Volume per atom and shear modulus across crystals of space group Cmmm

This covers 6 crystals of space group Cmmm. For each one the table gives volume per atom and shear modulus, calculated with r2SCAN in VASP.

```
crystal   volume per atom (Å³)  shear modulus (GPa)
Hg4TeSe3                 24.90                   18
Pb4TeSe3                 30.81                   28
SnPb3S4                  26.16                   33
Al3Pd5                   14.34                   69
GeSn3O8                  11.38                  109
TiSi3O8                   8.44                  186
```

Shear modulus and volume per atom tend to go opposite ways. Where the shear modulus is higher, the volume per atom is usually smaller. It doesn't hold for every pair. Pb4TeSe3 has a shear modulus of 28 GPa and Hg4TeSe3 one of 18 GPa. Still, the volume per atom of Pb4TeSe3 (30.81 Å³) is larger than that of Hg4TeSe3 (24.90 Å³). TiSi3O8 has the smallest volume per atom here, 8.44 Å³. At the other end is Pb4TeSe3, with 30.81 Å³.